### Comparing copper-doped crystals by distance to the site's neighbours, maximum gap near the Fermi level and substitution energy

Below you will find 12 copper-doped crystals. Their distance to the site's neighbours, maximum gap near the Fermi level and substitution energy were calculated with PBEsol, and VASP was the program used.

```
crystal   crystal structure                      defect  mean distance to neighbours (Å)  max. gap near the Fermi level (eV)  substitution energy (eV)
CdTe            zinc blende  Cu-doped, cell of 32 atoms                            2.562                                 0.6                       1.1
NiO                    R-3m  Cu-doped, cell of 28 atoms                            2.119                                 0.2                       0.5
ZrO2               P4_2/nmc  Cu-doped, cell of 24 atoms                            1.913                                 3.0                      11.5
Ca2ZnN2              I4/mmm  Cu-doped, cell of 25 atoms                            1.818                                 0.6                       0.7
ZnSnO3                  R-3  Cu-doped, cell of 40 atoms                            2.133                                 0.6                       2.5
BaMg2P2               P-3m1  Cu-doped, cell of 30 atoms                            2.510                                 0.9                       2.0
ZnGeO3                  R3c  Cu-doped, cell of 40 atoms                            2.007                                 0.6                       2.4
Mg3ZnO4                C2/m  Cu-doped, cell of 32 atoms                            2.136                                 2.1                       2.2
ZnSiO3                  R32  Cu-doped, cell of 40 atoms                            1.965                                 2.2                       2.3
HfO2                 P2_1/c  Cu-doped, cell of 24 atoms                            2.132                                 3.6                      12.0
MgZnO2                 Pmmm  Cu-doped, cell of 48 atoms                            2.127                                 0.8                       5.0
Mg2Hf3O8             P6_3mc  Cu-doped, cell of 26 atoms                            2.045                                 3.6                       5.4
```

The largest distance to the site's neighbours belongs to Cu-doped CdTe, at 2.562 Å. At the other end sits Cu-doped Ca2ZnN2, whose distance to the site's neighbours of 1.818 Å is the smallest in the table. It is worth checking whether substitution energy and distance to the site's neighbours are related. For these crystals, no clear link can be seen.

A note on the defects: they are neutral, and their energies are for atoms exchanged with the pure elements.